# Maximum zone-centre phonon frequency without LO shift and density computed for crystals that contain selenium

For 11 crystals that contain selenium, the maximum zone-centre phonon frequency without LO shift and density given below were obtained from PET-OMAD-S calculations performed with UPET.

| crystal | max. phonon at Γ, no LO shift (cm⁻¹) | density (g/cm³) |
|---|---|---|
| Al6Se7 (P2_1/m) | 423 | 4.4 |
| Mg5ZnSeS5 (P2) | 372 | 2.6 |
| BeCd5Se6 (P-3m1) | 320 | 6.9 |
| MgPbTeSe (P3m1) | 270 | 5.3 |
| MgHgTeSe (Pmm2) | 269 | 5.9 |
| Mg2GeSnSe6 (R3) | 257 | 5.1 |
| Zn2TeSe (P3m1) | 210 | 5.6 |
| CdSnPbSe3 (I4mm) | 158 | 7.2 |
| InGeBiSe4 (I-4m2) | 152 | 6.7 |
| Sn5Te4Se (I4/mmm) | 121 | 6.5 |
| Sn2Pb3Te4Se (I4mm) | 113 | 7.6 |

As a rule, though not without exceptions, crystals whose maximum zone-centre phonon frequency without LO shift is higher have a lower density. Not all crystals follow this pattern. The maximum zone-centre phonon frequency without LO shift is higher for BeCd5Se6 (320 cm⁻¹) than for Zn2TeSe (210 cm⁻¹), whereas the density of BeCd5Se6 (6.9 g/cm³) is higher than that of Zn2TeSe (5.6 g/cm³).

CdSnPbSe3 and Sn5Te4Se likewise do not follow the tendency. With 158 cm⁻¹, the maximum zone-centre phonon frequency without LO shift of CdSnPbSe3 is higher than the 121 cm⁻¹ of Sn5Te4Se, but its density (7.2 g/cm³) is higher than that of Sn5Te4Se (6.5 g/cm³). Of all entries, Al6Se7 shows the highest maximum zone-centre phonon frequency without LO shift, 423 cm⁻¹, and Sn2Pb3Te4Se the lowest, 113 cm⁻¹. For the 4 crystals that contain tin, the mean maximum zone-centre phonon frequency without LO shift amounts to 162 cm⁻¹. The remaining crystals average 288 cm⁻¹.